Using SevenNet-l3i5 as implemented in SevenNet 0.13.0, we computed the volume per atom and density of 8 crystals of three elements, and the table shows them side by side.

```
crystal   structure  volume per atom (Å³)  density (g/cm³)
Ga2In3P5         C2                24.079             4.41
Rb2MnSe2       Ibam                34.563             3.69
Mg2TeS           Cm                28.352             3.05
AlIn3P4          Cm                25.001             4.11
ScB2N3       Cmc2_1                 7.872             3.82
Cs3LaBr6      Fm-3m                51.363             3.29
ZrTiN2        P-3m1                11.421             6.07
HfTiO4       P4/mmm                10.193             7.88
```

Sorting the table by volume per atom reveals a broad trend: crystals with a larger volume per atom mostly have a lower density. One pair that goes against it is Ga2In3P5 and ScB2N3. Although Ga2In3P5 has the larger volume per atom, 24.079 Å³ compared with 7.872 Å³, its density of 4.41 g/cm³ is higher than the 3.82 g/cm³ of ScB2N3.

Although Ga2In3P5 has the larger volume per atom, it is denser than ScB2N3. Its mean atomic mass of 63.9 u, against 18.1 u for ScB2N3, accounts for this fully, since density is mean atomic mass over volume per atom. Of all the crystals listed, HfTiO4 has the highest density (7.88 g/cm³) and Mg2TeS the lowest density (3.05 g/cm³).